Each row of the table is one of 13 sheets that contain hafnium. The columns give the electron affinity, effective electron mass and band gap from PBE+D3(BJ) calculations. GPAW was used for all of them.

<table>
<tr><th>crystal</th><th>form</th><th>electron affinity (eV)</th><th>electron mass (mₑ)</th><th>band gap (eV)</th></tr>
<tr><td>ZrHf2TiS8</td><td>2 layers</td><td>5.6</td><td>0.528</td><td>0.573</td></tr>
<tr><td>Hf4TiS10</td><td>single layer</td><td>5.6</td><td>0.568</td><td>0.650</td></tr>
<tr><td>Hf2SnSe3S3</td><td>2 layers</td><td>5.5</td><td>0.370</td><td>0.348</td></tr>
<tr><td>ZrHfTiS6</td><td>single layer</td><td>5.5</td><td>0.504</td><td>0.680</td></tr>
<tr><td>Hf2SnS6</td><td>single layer</td><td>5.4</td><td>0.471</td><td>1.083</td></tr>
<tr><td>ZrHf2S6</td><td>2 layers</td><td>5.3</td><td>0.459</td><td>1.066</td></tr>
<tr><td>HfS2</td><td>3 layers</td><td>5.2</td><td>0.441</td><td>1.091</td></tr>
<tr><td>ZrHf3Se7S</td><td>2 layers</td><td>5.1</td><td>0.330</td><td>0.400</td></tr>
<tr><td>ZrHf3Se8</td><td>2 layers</td><td>5.1</td><td>0.318</td><td>0.347</td></tr>
<tr><td>Hf3TeSe5</td><td>single layer</td><td>4.9</td><td>0.299</td><td>0.321</td></tr>
<tr><td>HfS3</td><td>single layer</td><td>4.9</td><td>0.421</td><td>1.052</td></tr>
<tr><td>HfPt2S6</td><td>single layer</td><td>4.6</td><td>1.118</td><td>1.517</td></tr>
<tr><td>ZrHfO4</td><td>single layer</td><td>3.4</td><td>1.445</td><td>4.458</td></tr>
</table>

Crystals with a larger effective electron mass mostly have a larger band gap as well. This is a tendency, not a strict rule. An exception appears with Hf4TiS10 and HfS2. Of the two, Hf4TiS10 has the larger effective electron mass: 0.568 mₑ versus 0.441 mₑ. Its band gap, however, is smaller: 0.650 eV versus 1.091 eV. ZrHf2TiS8 and ZrHf2S6 give another counterexample. Here ZrHf2TiS8 has a larger effective electron mass than ZrHf2S6, at 0.528 mₑ versus 0.459 mₑ. But the band gap of ZrHf2TiS8 is smaller, at 0.573 eV versus 1.066 eV. Split the table into two groups. The 4 crystals that contain selenium average 0.329 mₑ in effective electron mass. The rest average 0.662 mₑ.